Calculated electron affinity and band gap for films that contain boron

The following 18 films that contain boron were calculated with r2SCAN in VASP. The table gives their electron affinity and band gap. All structures had previously been relaxed with PBEsol.

| crystal | crystal structure | film | electron affinity (eV) | band gap (eV) |
|---|---|---|---|---|
| LaBO3(010) | – | 8 Å, O at the surface | 2.53 | 4.04 |
| B6As(10-11) | R-3m | 9.7 Å | 5.29 | 0.32 |
| Al2BN3(10-10) | – | 8 Å, B at the surface | 2.99 | 3.73 |
| AlBAs2(11-20) | R3m | 7.4 Å | 4.41 | 0.93 |
| VBS4(100) | I-4 | 5.0 Å | 5.33 | 0.78 |
| B2SbAs(11-20) | R3m | 8.9 Å | 4.57 | 0.46 |
| La3B3S2O7(010) | – | 8 Å, S at the surface | 3.26 | 2.30 |
| In2BSb3(100) | Imm2 | 4.2 Å | 3.85 | 1.07 |
| Al5B2N7(110) | – | 11 Å, B at the surface | 4.97 | 1.74 |
| Al2B3SbN6(11-20) | – | 8 Å, Sb at the surface | 2.40 | 2.99 |
| AlBSbAs(11-20) | R3m | 7.7 Å | 4.38 | 0.78 |
| AlB2N3(100) | I-4m2 | 8.1 Å | 3.76 | 1.80 |
| BAs(110) | – | 14 Å, As at the surface | 4.72 | 0.55 |
| B2PN(11-20) | P3m1 | 10.1 Å | 3.96 | 0.67 |
| B4As3N(110) | – | 14 Å, N at the surface | 4.55 | 0.17 |
| In2BAsP2(100) | I-4m2 | 3.8 Å | 3.99 | 0.47 |
| BP(110) | zinc blende | 19.2 Å | 5.05 | 0.62 |
| InBAsP(11-20) | P3m1 | 3.7 Å | 4.30 | 1.26 |

As a rule, the electron affinity falls as the band gap rises, although individual crystals deviate. One exception is Al5B2N7(110) compared with In2BAsP2(100). Its band gap of 1.74 eV exceeds the 0.47 eV of In2BAsP2(100), while its electron affinity of 4.97 eV is larger than the 3.99 eV of In2BAsP2(100). The largest and smallest values of electron affinity are found for VBS4(100) (5.33 eV) and Al2B3SbN6(11-20) (2.40 eV) respectively.